The table lists minimum direct gaps for 12 crystals that contain silicon, calculated with r2SCAN+rVV10 in the unnamed code. All crystal structures come from a prior relaxation with PBEsol. Mean atomic mass is fixed by the formula and is not a calculated quantity.

\begin{tabular}{lrrr}
\hline
crystal & structure & mean atomic mass (u) & minimum direct gap (eV) \\
\hline
ZrHfSi4N8 & Pm & 35.29 & 2.650 \\
HfSi4PbN8 & Pm & 43.58 & 1.360 \\
HfSiGe2O8 & Pm & 39.99 & 2.495 \\
HfSi4CN8 & Pm & 29.64 & 2.299 \\
Si5Ge3 & Cm & 44.79 & 0.966 \\
HfTiSi4N8 & Pm & 32.20 & 2.559 \\
SiGe9 & R3m & 68.18 & 0.514 \\
Si3Ge6Sn & Cm & 63.87 & 0.703 \\
HfSi4GeN8 & Pm & 33.97 & 3.346 \\
Si2Ge & Cm & 42.93 & 0.833 \\
SiGeN2O & P2\_1 & 28.95 & 4.347 \\
SiGe2SnO8 & P-1 & 35.00 & 2.550 \\
\hline
\end{tabular}

Minimum direct gap: maximum 4.347 eV (SiGeN2O), minimum 0.514 eV (SiGe9). Mean atomic mass and minimum direct gap tend to move in opposite directions: where mean atomic mass is higher, minimum direct gap is mostly smaller. ZrHfSi4N8 and HfSi4CN8 depart from this. The mean atomic mass of ZrHfSi4N8 is higher (35.29 u against 29.64 u), but its minimum direct gap is larger (2.650 eV against 2.299 eV). The 3 crystals that contain oxygen have a mean minimum direct gap of 3.131 eV, the others one of 1.692 eV.